### Effective hole mass and effective electron mass of crystals that contain silicon

We calculated the effective hole mass and effective electron mass of 19 crystals that contain silicon with r2SCAN, using the unnamed code, and collected the results in the table below.

<table>
<tr><th>crystal</th><th>structure</th><th>hole mass (mₑ)</th><th>electron mass (mₑ)</th></tr>
<tr><td>Si2Ge3Sn</td><td>Cmc2_1</td><td>0.1</td><td>0.13</td></tr>
<tr><td>MgCu2SiSe4</td><td>I-42m</td><td>0.4</td><td>0.16</td></tr>
<tr><td>MgCu2SiSe2S2</td><td>Fmm2</td><td>0.6</td><td>0.23</td></tr>
<tr><td>MgAu2SiSe3S</td><td>Cm</td><td>0.5</td><td>0.24</td></tr>
<tr><td>Si11Ge</td><td>P3m1</td><td>0.2</td><td>0.28</td></tr>
<tr><td>Si9Ge2Sn</td><td>P31m</td><td>0.2</td><td>0.28</td></tr>
<tr><td>Si2SnC</td><td>Pmn2_1</td><td>0.2</td><td>0.31</td></tr>
<tr><td>HfSiSn2O8</td><td>Cmmm</td><td>1.8</td><td>0.32</td></tr>
<tr><td>Si3SnO8</td><td>Pmm2</td><td>1.4</td><td>0.37</td></tr>
<tr><td>ZnSiO3</td><td>Pbcm</td><td>1.5</td><td>0.47</td></tr>
<tr><td>Si3N4</td><td>P6_3/m</td><td>1.0</td><td>0.50</td></tr>
<tr><td>Lu2Si3N4O3</td><td>P-42_1m</td><td>1.5</td><td>0.50</td></tr>
<tr><td>SiS2</td><td>I-42d</td><td>1.1</td><td>0.51</td></tr>
<tr><td>SiGe6O8</td><td>F-43m</td><td>3.4</td><td>0.57</td></tr>
<tr><td>Si3N4</td><td>P31c</td><td>1.4</td><td>0.69</td></tr>
<tr><td>La2Si2O7</td><td>P2_1/m</td><td>1.9</td><td>0.89</td></tr>
<tr><td>ZrSi3O8</td><td>P2/m</td><td>1.7</td><td>0.91</td></tr>
<tr><td>HfPtSi</td><td>half-Heusler</td><td>0.4</td><td>1.04</td></tr>
<tr><td>ScAlSi2O7</td><td>C2</td><td>2.5</td><td>2.16</td></tr>
</table>

The range of effective hole mass runs from 0.1 mₑ for Si2Ge3Sn up to 3.4 mₑ for SiGe6O8. As a rule, a larger effective electron mass comes with a larger effective hole mass here, with some exceptions.

Compare HfPtSi and HfSiSn2O8. The effective electron mass is 1.04 mₑ for HfPtSi and 0.32 mₑ for HfSiSn2O8, so HfPtSi has the larger effective electron mass. Still, its effective hole mass of 0.4 mₑ is smaller than the 1.8 mₑ of HfSiSn2O8. The mean effective hole mass is 2.0 mₑ among the 8 crystals that contain oxygen and 0.6 mₑ among the others.

A calculation like this says nothing about whether each crystal can be made. A few of them are known only on paper.